**Point defects in crystals that contain nitrogen and their maximum atomic spin moment and maximum gap near the Fermi level**

The table below lists maximum atomic spin moment and maximum gap near the Fermi level for 9 point defects in crystals that contain nitrogen, all calculated with rSCAN in VASP 6.6.1. Structural relaxation preceded these calculations and was done with r2SCAN.

```
crystal,crystal structure,defect,max. spin moment of an atom (μB),max. gap near the Fermi level (eV)
BN,zinc blende,"Cd-doped, cell of 54 atoms",0.128,3.85
BaC2S2N2,C2/c,"N vacancy, cell of 27 atoms",0.340,2.30
AlBN2,P3m1,"Ge-doped, cell of 36 atoms",0.194,2.06
ScAlN2,P3m1,"C-doped, cell of 36 atoms",0.373,2.01
ZnH8Br2N4,C2/m,"N-on-Br antisite, cell of 30 atoms",1.247,1.97
AlN,wurtzite,"H interstitial, cell of 37 atoms",0.300,1.89
CaLiN,Pnma,"Ca vacancy, cell of 23 atoms",0.462,1.20
Ge3N4,P31c,"Ge vacancy (site 2 of 2), cell of 27 atoms",0.657,0.96
HfSi2Ge2SnN8,P1,"Ge vacancy (site 1 of 2), cell of 27 atoms",0.513,0.91
```

In most cases, a crystal whose maximum gap near the Fermi level is larger has a smaller maximum atomic spin moment. Against the trend, C-doped ScAlN2 combines a larger maximum gap near the Fermi level than the H interstitial in AlN (2.01 eV versus 1.89 eV) with a larger maximum atomic spin moment (0.373 μB versus 0.300 μB). In the comparison of the N-on-Br antisite in ZnH8Br2N4 with the Ca vacancy in CaLiN, too, the tendency does not hold. With 1.97 eV, the N-on-Br antisite in ZnH8Br2N4 has the larger maximum gap near the Fermi level of the two (the Ca vacancy in CaLiN: 1.20 eV), yet its maximum atomic spin moment of 1.247 μB is larger than the 0.462 μB found for the Ca vacancy in CaLiN. Of the crystals listed, Cd-doped BN has the largest maximum gap near the Fermi level, 3.85 eV, and the Ge vacancy in HfSi2Ge2SnN8 the smallest, 0.91 eV.